### Effective electron mass and band gap of crystals that contain hafnium: calculated values

The following table covers 10 crystals that contain hafnium. The effective electron mass and band gap given there were calculated in SIESTA 5.4.2 with LDA. The structures were not relaxed in these calculations but had been relaxed with PBEsol before. The column for mean atomic mass requires no calculation, since it follows from the formula.

\begin{tabular}{lrrrr}
\hline
crystal & structure & mean atomic mass (u) & electron mass (mₑ) & band gap (eV) \\
\hline
HfSnO3 & P4mm & 69.04 & 0.33 & 1.3 \\
HfGeO4 & Cmmm & 52.52 & 0.34 & 1.4 \\
Zr2HfSnS8 & I-4 & 61.34 & 0.48 & 0.7 \\
HfGeO3 & P4mm & 59.82 & 0.56 & 1.4 \\
Hf3GeO8 & Amm2 & 61.34 & 0.61 & 2.3 \\
SrHfTiPbO6 & Pmmm & 61.72 & 0.66 & 2.2 \\
Hf3SiO8 & Amm2 & 57.63 & 0.80 & 3.4 \\
ZrHfO4 & P2\_1/m & 55.62 & 0.80 & 4.1 \\
ZrHf3O8 & Amm2 & 62.89 & 0.82 & 4.3 \\
Ba2HfTiO6 & Pmm2 & 59.70 & 1.57 & 2.3 \\
\hline
\end{tabular}

Crystals with a larger band gap tend, on the whole, to have a larger effective electron mass as well. An exception can be seen in ZrHfO4, whose band gap (4.1 eV) is larger than that of Ba2HfTiO6 (2.3 eV), while its effective electron mass (0.80 mₑ) is smaller than that of Ba2HfTiO6 (1.57 mₑ). The largest band gap belongs to ZrHf3O8 (4.3 eV), and the smallest band gap to Zr2HfSnS8 (0.7 eV).